Crystals of space group P6_3/mmc: Young's modulus, density of states near the Fermi level and volume per atom

Unnamed-code calculations at the r2SCAN level gave the Young's modulus, density of states near the Fermi level and volume per atom of 17 crystals of space group P6_3/mmc shown in the table. The mean atomic mass depends only on the formula and is therefore not a calculated result.

| crystal | Young's modulus (GPa) | DOS within 0.2 eV of the Fermi level (states/eV per atom) | volume per atom (Å³) | mean atomic mass (u) |
|---|---|---|---|---|
| TiMoN2 | 525.6 | 0.60 | 9.80 | 43.0 |
| MnAl2Si | 236.2 | 0.43 | 13.55 | 34.2 |
| Zr2RuN | 229.0 | 0.35 | 15.16 | 74.4 |
| Nb2SnC | 221.6 | 0.41 | 15.91 | 79.1 |
| Zr2TlC | 201.5 | 0.28 | 18.55 | 99.7 |
| Zr2HfC | 199.0 | 0.49 | 18.50 | 93.2 |
| TaC | 171.8 | 0.41 | 13.03 | 96.5 |
| Fe3As | 125.8 | 0.48 | 12.63 | 60.6 |
| Ti2InGe | 123.5 | 0.59 | 19.40 | 70.8 |
| Zr2RuB | 118.8 | 0.81 | 16.46 | 73.6 |
| Ag | 81.8 | 0.26 | 17.29 | 107.9 |
| TaGe | 61.7 | 0.84 | 21.75 | 126.8 |
| Au | 58.8 | 0.28 | 17.55 | 197.0 |
| LiAgGe | 56.8 | 0.30 | 16.81 | 62.5 |
| NaIn2 | 41.8 | 0.32 | 26.40 | 84.2 |
| BaNbS3 | 34.3 | 0.30 | 23.72 | 65.3 |
| BaTaS3 | 34.3 | 0.27 | 23.67 | 82.9 |

A larger volume per atom usually goes together with a lower Young's modulus in this table. The trend is broken by Zr2TlC and Zr2RuB. With 18.55 Å³, Zr2TlC has a larger volume per atom than Zr2RuB with 16.46 Å³, but the Young's modulus of Zr2TlC (201.5 GPa) is higher than that of Zr2RuB (118.8 GPa).